**Project table of crystals of space group Cmm2 that contain selenium with minimum optical phonon frequency, lattice parameter b, minimum direct gap and lattice parameter a**

The table below lists the minimum optical phonon frequency, lattice parameter b, minimum direct gap and lattice parameter a of 6 crystals of space group Cmm2 that contain selenium, all calculated with r2SCAN in the unnamed plane-wave code.

```json
[
  {"crystal": "Zn2Cd3Hg3Se8", "min. optical phonon at Γ (cm⁻¹)": 18.4, "b (Å)": 8.53, "minimum direct gap (eV)": 0.5, "a (Å)": 8.53},
  {"crystal": "Zn2Hg3Pb3Se8", "min. optical phonon at Γ (cm⁻¹)": -30.8, "b (Å)": 8.87, "minimum direct gap (eV)": 1.0, "a (Å)": 8.83},
  {"crystal": "Mg3Zn2Hg3Se8", "min. optical phonon at Γ (cm⁻¹)": 19.6, "b (Å)": 8.45, "minimum direct gap (eV)": 1.0, "a (Å)": 8.44},
  {"crystal": "ZnCd3Se2S2", "min. optical phonon at Γ (cm⁻¹)": 47.2, "b (Å)": 8.35, "minimum direct gap (eV)": 1.4, "a (Å)": 8.29},
  {"crystal": "MgCd3Se2S2", "min. optical phonon at Γ (cm⁻¹)": 47.4, "b (Å)": 8.43, "minimum direct gap (eV)": 1.7, "a (Å)": 8.41},
  {"crystal": "BeCd3Se2S2", "min. optical phonon at Γ (cm⁻¹)": 49.9, "b (Å)": 8.20, "minimum direct gap (eV)": 1.8, "a (Å)": 8.07}
]
```

No crystal in the table has a lattice parameter a above that of Zn2Hg3Pb3Se8 (8.83 Å) or below that of BeCd3Se2S2 (8.07 Å). If one crystal has a greater lattice parameter b than another here, it also has a greater lattice parameter a, in every case. Split the table in two: the 3 crystals that contain sulfur average 8.26 Å in lattice parameter a, and the rest average 8.60 Å. If you see a negative entry among these phonon frequencies, it is an imaginary frequency. That alone is enough to say the structure is not stable in this form.